**Calculated net spin moments per atom across crystals that contain iodine**

Using PBEsol in VASP, we calculated the net spin moments per atom of 8 crystals that contain iodine, and the results are listed below. For the record, PBE was used to relax the crystal structures before these values were calculated. Unlike the other columns, the mean atomic mass comes straight from the formula rather than from the calculations.

```json
[
  {"crystal": "MgVPI", "structure": "P4/mmm", "mean atomic mass (u)": 58.3, "net moment per atom (μB)": 0.0},
  {"crystal": "CsMnI3", "structure": "P6_3/mmc", "mean atomic mass (u)": 113.7, "net moment per atom (μB)": 0.0},
  {"crystal": "Mn2PI", "structure": "Cm", "mean atomic mass (u)": 66.9, "net moment per atom (μB)": 0.0},
  {"crystal": "MnZnPI", "structure": "Cm", "mean atomic mass (u)": 69.5, "net moment per atom (μB)": 0.0},
  {"crystal": "K2OsI5Br", "structure": "I4mm", "mean atomic mass (u)": 109.2, "net moment per atom (μB)": 0.2},
  {"crystal": "MnHgPI", "structure": "P3m1", "mean atomic mass (u)": 103.4, "net moment per atom (μB)": 0.7},
  {"crystal": "MnNiPI", "structure": "P3m1", "mean atomic mass (u)": 67.9, "net moment per atom (μB)": 0.8},
  {"crystal": "MnCdPI", "structure": "P3m1", "mean atomic mass (u)": 81.3, "net moment per atom (μB)": 1.0}
]
```

A similar mean atomic mass does not guarantee a similar net spin moment per atom. For Mn2PI the values are 66.9 u and 0.0 μB, for MnNiPI they are 67.9 u and 0.8 μB. Knowing the mean atomic mass of a crystal in this set tells you little about its net spin moment per atom.